## Volumes per atom calculated for crystals that contain carbon

The following table contains volumes per atom for 16 crystals that contain carbon. The values were calculated with Quantum ESPRESSO at the PBEsol level. The mean atomic mass given in the table is derived from the formula, not from the calculations.

```
crystal      structure  mean atomic mass (u)  volume per atom (Å³)
W8SiCN6           Fmm2                  99.7                10.726
HfTaAlC          P-3m1                  99.6                15.157
TaWCN             P3m1                  97.7                10.536
SnPbC2           P-4m2                  87.5                17.153
ZrHfCN              Pm                  73.9                12.043
Ta3Al2Si2C3        R3m                  68.9                12.727
V2W2BC3             Cm                  64.6                 9.357
LaRh2B2C        I4/mmm                  63.1                12.700
Ge5C              P3m1                  62.5                19.095
ZrTiC2          P4/mmm                  40.8                11.406
Si3Ge2C          I-4m2                  40.3                16.943
V2PC          P6_3/mmc                  36.2                10.772
GeCO4               P1                  24.8                12.444
Si3C             P-3m1                  24.1                14.480
Si3CO8             P-4                  18.7                12.211
AlBC             P-6m2                  16.6                 9.395
```

- The volume per atom ranges from 9.357 Å³ for V2W2BC3 to 19.095 Å³ for Ge5C.
- No systematic connection is found between the mean atomic mass and the volume per atom of the crystals listed.
- The mean atomic mass of HfTaAlC (99.6 u) is nearly the same as that of TaWCN (97.7 u), but the volume per atom differs clearly: 15.157 Å³ against 10.536 Å³.
- The 3 crystals that contain germanium have a mean volume per atom of 16.161 Å³, the others one of 12.205 Å³.